**Calculated elastic constant C12 and volume per atom across crystals of space group P-6m2**

Below are calculated elastic constant C12 and volume per atom for 7 crystals of space group P-6m2. The calculations used RPBE and ran in SIESTA.

| crystal | C12 (GPa) | volume per atom (Å³) |
|---|---|---|
| NaAuHg | 63.9 | 22.8 |
| MgSi3 | 48.2 | 16.9 |
| MgCd3 | 26.7 | 23.1 |
| MgPb3 | 26.7 | 31.6 |
| RbPb2PBr2 | 18.6 | 35.5 |
| NaLiHg | 17.8 | 23.5 |
| Ba6NaLiN2 | 16.3 | 41.5 |

The elastic constant C12 and the volume per atom tend to move in opposite directions. Where the elastic constant C12 is higher, the volume per atom is usually smaller. NaAuHg and MgSi3 go against the trend. The elastic constant C12 is 63.9 GPa for NaAuHg and 48.2 GPa for MgSi3. But the volume per atom is 22.8 Å³ for NaAuHg and 16.9 Å³ for MgSi3, so it is larger for NaAuHg.